The 13 films with (11-20) faces that contain nitrogen in the table below are compared by their work function and mean nearest-neighbour distance, which were computed with the unnamed code at the PBE level.

```json
[
  {"crystal": "Ba2N(11-20)", "crystal structure": "R-3m", "film": "4.0 Å", "work function (eV)": 1.735, "mean nearest-neighbour distance (Å)": 2.50},
  {"crystal": "LaY4N5(11-20)", "crystal structure": "R-3m", "film": "5.3 Å", "work function (eV)": 2.754, "mean nearest-neighbour distance (Å)": 2.34},
  {"crystal": "ZrTiInN(11-20)", "crystal structure": "P-6m2", "film": "6.4 Å", "work function (eV)": 3.322, "mean nearest-neighbour distance (Å)": 2.28},
  {"crystal": "ZrHfCN(11-20)", "crystal structure": "R3m", "film": "8.2 Å", "work function (eV)": 3.149, "mean nearest-neighbour distance (Å)": 2.20},
  {"crystal": "ZrHfNbN3(11-20)", "crystal structure": "P3m1", "film": "4.8 Å", "work function (eV)": 3.537, "mean nearest-neighbour distance (Å)": 2.16},
  {"crystal": "HfNbCN(11-20)", "crystal structure": "R3m", "film": "9.6 Å", "work function (eV)": 3.342, "mean nearest-neighbour distance (Å)": 2.15},
  {"crystal": "Hf2Nb3N5(11-20)", "crystal structure": "–", "film": "8 Å, Hf at the surface", "work function (eV)": 3.902, "mean nearest-neighbour distance (Å)": 2.14},
  {"crystal": "TaW2N3(11-20)", "crystal structure": "P-6m2", "film": "7.3 Å", "work function (eV)": 4.470, "mean nearest-neighbour distance (Å)": 2.13},
  {"crystal": "Zr2Hf2N3(11-20)", "crystal structure": "R3m", "film": "6.4 Å", "work function (eV)": 3.385, "mean nearest-neighbour distance (Å)": 2.12},
  {"crystal": "HfTaNb2N4(11-20)", "crystal structure": "P3m1", "film": "6.0 Å", "work function (eV)": 3.921, "mean nearest-neighbour distance (Å)": 2.08},
  {"crystal": "HfVN2(11-20)", "crystal structure": "P-6m2", "film": "5.9 Å", "work function (eV)": 3.741, "mean nearest-neighbour distance (Å)": 2.00},
  {"crystal": "WMoN2(11-20)", "crystal structure": "P3m1", "film": "4.4 Å", "work function (eV)": 3.643, "mean nearest-neighbour distance (Å)": 1.97},
  {"crystal": "AlGaPN(11-20)", "crystal structure": "R3m", "film": "5.2 Å", "work function (eV)": 4.510, "mean nearest-neighbour distance (Å)": 1.93}
]
```

Of all the crystals in the table, Ba2N(11-20) has the largest mean nearest-neighbour distance at 2.50 Å, while AlGaPN(11-20) has the smallest mean nearest-neighbour distance at 1.93 Å. There is a tendency in the table for a larger mean nearest-neighbour distance to go together with a smaller work function, even if not every crystal fits it.

TaW2N3(11-20) does not follow this trend, however: its mean nearest-neighbour distance is larger than that of WMoN2(11-20) (2.13 Å against 1.97 Å), yet its work function, 4.470 eV, is larger than the 3.643 eV of WMoN2(11-20). The crystals Hf2Nb3N5(11-20) and Zr2Hf2N3(11-20) break the pattern as well, since Hf2Nb3N5(11-20) combines the larger mean nearest-neighbour distance of the two (2.14 Å vs. 2.12 Å) with a larger work function (3.902 eV vs. 3.385 eV).